# Mean nearest-neighbour distance, Fermi velocity, Drude plasma energy and product of resistivity and mean free path of elemental crystals

The mean nearest-neighbour distance, Fermi velocity, Drude plasma energy and product of resistivity and mean free path of 6 elemental crystals are collected here. Each value is the result of a calculation with SCAN in VASP.

| crystal | structure | mean nearest-neighbour distance (Å) | mean Fermi velocity (×10⁵ m/s) | Drude plasma energy (eV) | resistivity × mean free path (×10⁻¹⁶ Ω m²) |
|---|---|---|---|---|---|
| Ag | fcc | 2.883 | 14.8 | 9.37 | 8.41 |
| Ru | hcp | 2.613 | 7.2 | 9.18 | 4.60 |
| Rh | fcc | 2.672 | 6.6 | 10.41 | 3.26 |
| Pt | fcc | 2.755 | 4.8 | 9.29 | 3.45 |
| V | bcc | 2.576 | 4.1 | 8.40 | 3.41 |
| Pd | fcc | 2.753 | 3.0 | 7.41 | 4.38 |

There is a broad trend in the table. A higher Drude plasma energy tends to go with a higher Fermi velocity, though not in every case. Not every crystal fits. Rh has the higher Drude plasma energy (10.41 eV, against 9.37 eV for Ag) but the lower Fermi velocity (6.6 ×10⁵ m/s, against 14.8 ×10⁵ m/s). The Fermi velocity is highest for Ag, at 14.8 ×10⁵ m/s, and lowest for Pd, at 3.0 ×10⁵ m/s. With 9.37 eV and 9.29 eV, Ag and Pt have almost equal Drude plasma energies. Their Fermi velocities, 14.8 ×10⁵ m/s and 4.8 ×10⁵ m/s, are clearly apart.